Calculations with r2SCAN in the unnamed code give the change in volume per atom, substitution energy and distance to the site's neighbours of 8 point defects in crystals that contain ruthenium, collected in the table below.

| crystal | crystal structure | defect | change in volume (%) | substitution energy (eV) | mean distance to neighbours (Å) |
|---|---|---|---|---|---|
| Al2Ru | Fddd | Mn-doped, cell of 48 atoms | -0.33 | 2.321 | 2.60 |
| Al4RhRu3 | Im-3m | Pt-doped, cell of 32 atoms | 0.28 | -0.380 | 2.62 |
| Sr2TiRuO6 | P4/mmm | La-doped, cell of 40 atoms | 0.40 | -1.933 | 2.72 |
| Pt3Ru2 | R-3m | Au-doped, cell of 35 atoms | 0.42 | 0.338 | 2.81 |
| RuWSi | P-62m | Ge-doped, cell of 27 atoms | 0.59 | 1.165 | 2.39 |
| SrRu2O6 | P-31m | P-doped, cell of 27 atoms | 1.37 | 1.863 | 1.93 |
| RuO3 | P6_322 | Cl-doped, cell of 24 atoms | 4.17 | 0.878 | 2.31 |
| BaRuO3 | P6_3/mmc | P-doped, cell of 30 atoms | 4.27 | 4.431 | 2.07 |

Looking at substitution energy alone, P-doped BaRuO3 leads with 4.431 eV, and La-doped Sr2TiRuO6 trails with -1.933 eV. By and large, the higher the substitution energy, the smaller the distance to the site's neighbours. The tendency has exceptions, among them Mn-doped Al2Ru and Cl-doped RuO3. Although the substitution energy of Mn-doped Al2Ru is higher, at 2.321 eV against 0.878 eV, its distance to the site's neighbours is larger: 2.60 Å against 2.31 Å.